**Volumes per atom of crystals that contain hafnium**

For 6 crystals that contain hafnium we have calculated the volumes per atom with RPBE, using the unnamed code, and the results are collected in the following table. The mean atomic mass in the table is not a result of the calculations. It follows directly from the formula.

| crystal | structure | volume per atom (Å³) | mean atomic mass (u) |
|---|---|---|---|
| HfN | zinc blende | 15.13 | 96 |
| HfCo | CsCl type | 16.44 | 119 |
| HfO2 | P4_2/nmc | 11.73 | 70 |
| HfPd | CsCl type | 18.93 | 142 |
| HfN | rock salt | 11.97 | 96 |
| HfC | rock salt | 12.80 | 95 |

The volume per atom tends to follow the mean atomic mass. Crystals whose mean atomic mass is higher mostly show a larger volume per atom, though not in every case. The tendency does not hold for HfN (rock salt) and HfC. Here the crystal with the higher mean atomic mass, HfN (rock salt) (96 u against 95 u), has the smaller volume per atom: 11.97 Å³ against 12.80 Å³. Of all the crystals in the table, HfPd has the largest volume per atom, 18.93 Å³, and HfO2 the smallest, 11.73 Å³.